The table lists distance to the site's neighbours and substitution energy for 14 point defects in crystals that contain silicon. All values were calculated with MACE-MPA-0+D3(BJ) in MACE 0.3.16.

```
crystal      crystal structure                      defect  mean distance to neighbours (Å)  substitution energy (eV)
ZrHfSi2O8                I-4m2   B-doped, cell of 48 atoms                             1.50                      3.21
Si3Ge3N8                    Pm   O-doped, cell of 28 atoms                             1.86                     -1.77
MgSiO3                    Imm2  Al-doped, cell of 30 atoms                             1.89                      0.32
Si3GeO8                   Cmmm  Sb-doped, cell of 24 atoms                             1.99                      5.42
Si3Sn2C5                   R3m  Ga-doped, cell of 30 atoms                             2.08                      0.94
Zn4SiSnO8                  I-4  In-doped, cell of 28 atoms                             2.10                      0.25
SiGe5N8                     Pm  Bi-doped, cell of 28 atoms                             2.11                      3.79
Si5SnC6                   P3m1   P-doped, cell of 48 atoms                             2.16                      1.66
SiS2                      Ibam   P-doped, cell of 36 atoms                             2.18                      1.82
SiGe                      R-3m  As-doped, cell of 28 atoms                             2.46                     -0.01
Ti4Pt4SiGe3               Amm2  Zr-doped, cell of 24 atoms                             2.63                     -0.33
IrSi                     P2_13  Ni-doped, cell of 32 atoms                             2.65                      0.41
CdCuAgSiS4                 I-4  Tl-doped, cell of 32 atoms                             2.74                      1.03
CdCuAgSiTe4                I-4  Au-doped, cell of 40 atoms                             2.75                      0.81
```

The substitution energy does not follow the distance to the site's neighbours in any clear way in these data. Of all crystals listed, Au-doped CdCuAgSiTe4 has the largest distance to the site's neighbours (2.75 Å) and B-doped ZrHfSi2O8 the smallest (1.50 Å). The distance to the site's neighbours is 2.10 Å for In-doped Zn4SiSnO8 and 2.11 Å for Bi-doped SiGe5N8, almost equal. The substitution energy, however, is 0.25 eV and 3.79 eV.

The defects are neutral. Their energies are for atoms exchanged with the pure elements.